# Outward shift of the neighbours, defect formation energy and maximum shift of a host atom across point defects in crystals that contain indium

The table lists the outward shift of the neighbours, defect formation energy and maximum shift of a host atom of 17 point defects in crystals that contain indium, calculated with PET-OMat-S in UPET.

```
crystal,crystal structure,defect,mean outward shift of neighbours (Å),defect formation energy (eV),max. shift of a host atom (Å)
Ga5InSb4As2,P3m1,"As vacancy (next to 1 Ga and 3 In), cell of 35 atoms",-0.38,2.17,0.50
Al3In3SbAs5,P3m1,"As vacancy (site 3 of 5), cell of 35 atoms",-0.27,2.27,0.35
AlGaIn2Sb4,P-4m2,"Sb vacancy (next to 2 Ga and 2 In), cell of 31 atoms",-0.18,2.18,0.65
GaIn2Cu3Se6,P-4m2,"In vacancy, cell of 23 atoms",-0.18,2.57,0.23
Al2GaInN4,I-4,"Ga-on-In antisite, cell of 32 atoms",-0.14,-1.09,0.14
Ga2In2As3P,Fmm2,"Ga-on-In antisite, −1% biaxial strain in the (010) plane, cell of 32 atoms",-0.13,-0.37,0.14
InBiO3,R32,"In-on-Bi antisite, cell of 30 atoms",-0.13,-0.99,0.16
InAlN2,P3m1,"N vacancy (site 4 of 6), cell of 35 atoms",-0.11,0.53,0.15
AlGa6InN8,P-42m,"N vacancy (next to 3 Ga and 1 In), cell of 31 atoms",-0.03,2.03,0.29
Ca4In4SbAs3,R3m,"Ca vacancy (site 2 of 2), cell of 23 atoms",-0.01,2.62,0.24
ScGaInN3,P3m1,"N vacancy (next to 3 In and 3 Sc), cell of 23 atoms",0.00,2.23,0.09
InNi3Sn2,P6/mmm,"Sn vacancy, cell of 35 atoms",0.04,1.94,0.24
MgIn4HgS8,F-43m,"S vacancy (next to 3 In and 1 Mg), cell of 27 atoms",0.05,2.47,1.28
Cr4InAgSe8,F-43m,"Ag-on-Se antisite (next to 3 Cr and 1 In), cell of 28 atoms",0.11,2.46,0.17
ZnIn2S4,–,"In-on-Zn antisite, sheet, cell of 28 atoms",0.13,-0.45,0.27
AlInSbP,P3m1,"In-on-Al antisite, cell of 36 atoms",0.14,0.46,0.14
Al2InN3,P3m1,"Al vacancy (site 3 of 4), cell of 35 atoms",0.40,8.00,0.47
```

Of all entries, the Al vacancy in Al2InN3 has the largest outward shift of the neighbours, at 0.40 Å, and the As vacancy in Ga5InSb4As2 the smallest, at -0.38 Å. No clear link between defect formation energy and outward shift of the neighbours appears in these data. The 4 crystals that contain arsenic have a mean outward shift of the neighbours of -0.20 Å, the others 0.01 Å.

Energies of the defects, all neutral, refer to exchange of atoms with the pure elements.